### Electron affinity, band gap and ionisation energy across a set of films with (110) faces

In VASP, with HSE06, the electron affinity, band gap and ionisation energy were calculated for 9 films with (110) faces, and the table reports the results. All calculations start from structures previously relaxed with PBEsol.

```
crystal       crystal structure    film  electron affinity (eV)  band gap (eV)  ionisation energy (eV)
YAl2N3(110)              Cmc2_1   5.0 Å                     1.5           2.52                   4.064
SrCaPBr(110)             P4/mmm  12.3 Å                     2.5           1.18                   3.662
PbCl2(110)             fluorite   9.8 Å                     2.9           4.50                   7.441
HfTiO4(110)              I4_1md   4.7 Å                     3.4           5.52                   8.937
InCuTe2(110)              I-42d   8.7 Å                     3.7           1.54                   5.248
BeSe(110)           zinc blende   5.4 Å                     4.0           2.65                   6.696
InCuSe2(110)              I-42d   6.1 Å                     4.3           1.45                   5.783
BP(110)             zinc blende  12.8 Å                     4.8           1.20                   5.976
TiO2(110)                rutile  13.0 Å                     4.8           3.63                   8.421
```

Among these crystals, HfTiO4(110) has the highest ionisation energy, at 8.937 eV, while SrCaPBr(110) has the lowest, at 3.662 eV. Where the ionisation energy is higher, the band gap is usually larger too. The tendency does not hold for BP(110) and YAl2N3(110). Of the two, BP(110) has the higher ionisation energy (5.976 eV against 4.064 eV), while its band gap is smaller: 1.20 eV against 2.52 eV.